# Calculated volume per atom and minimum direct gap of crystals that contain tin

This exercise uses calculated data for 14 crystals that contain tin. The table gives volume per atom and minimum direct gap, obtained with r2SCAN in the unnamed code. Note on the mass column: it comes from the formula alone, not from the calculations.

| crystal | structure | volume per atom (Å³) | mean atomic mass (u) | minimum direct gap (eV) |
|---|---|---|---|---|
| HfPtSn | half-Heusler | 21.286 | 164.09 | 2.181 |
| Cs2SnI6 | Fm-3m | 46.102 | 127.33 | 0.459 |
| ZnSnSbAs | R3m | 28.300 | 95.19 | 0.298 |
| Sn4Se7S | C2 | 32.090 | 88.31 | 1.755 |
| SiSn | R3m | 27.174 | 73.40 | 0.680 |
| ZnSnS2 | P-4m2 | 25.608 | 62.05 | 1.353 |
| Si4Ge5Sn | I-4m2 | 22.646 | 59.42 | 0.440 |
| Rb2SnCl6 | Fm-3m | 29.299 | 55.82 | 3.051 |
| Ba3Ti2SnO9 | Cmmm | 13.192 | 51.36 | 2.749 |
| Zn2SiSnP4 | I-4 | 20.697 | 50.18 | 1.769 |
| ZrTiSn2O6 | R3m | 13.595 | 47.25 | 2.515 |
| GeSn3O8 | Pmmm | 11.418 | 46.40 | 1.589 |
| SnSiO4 | P6_3mc | 22.204 | 35.13 | 3.760 |
| Mg5Sn2O7 | C2/m | 12.415 | 33.64 | 1.533 |

Compare any two crystals in the table. In most cases, the one with the higher mean atomic mass also has the larger volume per atom. HfPtSn and Rb2SnCl6 run against this tendency. Although HfPtSn has the higher mean atomic mass (164.09 u, compared with 55.82 u for Rb2SnCl6), its volume per atom of 21.286 Å³ is smaller than the 29.299 Å³ of Rb2SnCl6.